### Computed effective electron mass, effective hole mass and volume per atom for crystals that contain barium

Using the unnamed code at the r2SCAN+D3(BJ) level, the effective electron mass, effective hole mass and volume per atom were worked out for 10 crystals that contain barium, as the table shows.

<table>
<tr><th>crystal</th><th>structure</th><th>electron mass (mₑ)</th><th>hole mass (mₑ)</th><th>volume per atom (Å³)</th></tr>
<tr><td>BaScIO2</td><td>Cmcm</td><td>0.634</td><td>0.780</td><td>24.0</td></tr>
<tr><td>BaSr5O6</td><td>P-62m</td><td>0.727</td><td>0.869</td><td>17.3</td></tr>
<tr><td>BaSrHf2O6</td><td>Pmc2_1</td><td>0.505</td><td>1.337</td><td>14.1</td></tr>
<tr><td>BaCaW2S8</td><td>I-4</td><td>1.028</td><td>1.506</td><td>26.0</td></tr>
<tr><td>BaSrHf2O6</td><td>Cmmm</td><td>0.493</td><td>1.597</td><td>14.1</td></tr>
<tr><td>Ba3MoO6</td><td>C2/m</td><td>0.873</td><td>1.832</td><td>16.7</td></tr>
<tr><td>BaSnF4</td><td>P4/nmm</td><td>0.639</td><td>2.061</td><td>17.0</td></tr>
<tr><td>BaSr3O8</td><td>Immm</td><td>0.601</td><td>2.541</td><td>14.5</td></tr>
<tr><td>BaPIO2</td><td>Cmcm</td><td>0.969</td><td>2.814</td><td>22.6</td></tr>
<tr><td>Ba3SrO8</td><td>Immm</td><td>0.598</td><td>2.821</td><td>15.8</td></tr>
</table>

Similar effective electron masses did not mean similar volumes per atom: BaScIO2 and BaSnF4 had 0.634 mₑ and 0.639 mₑ, but 24.0 Å³ and 17.0 Å³. The effective electron mass and the volume per atom tended to go up together in this table.

The tendency did not hold for Ba3MoO6 and BaScIO2. Although Ba3MoO6 had the larger effective electron mass, 0.873 mₑ against 0.634 mₑ, its volume per atom was smaller (16.7 Å³ against 24.0 Å³). The 5 crystals that contain strontium had a mean volume per atom of 15.2 Å³, the rest one of 21.3 Å³.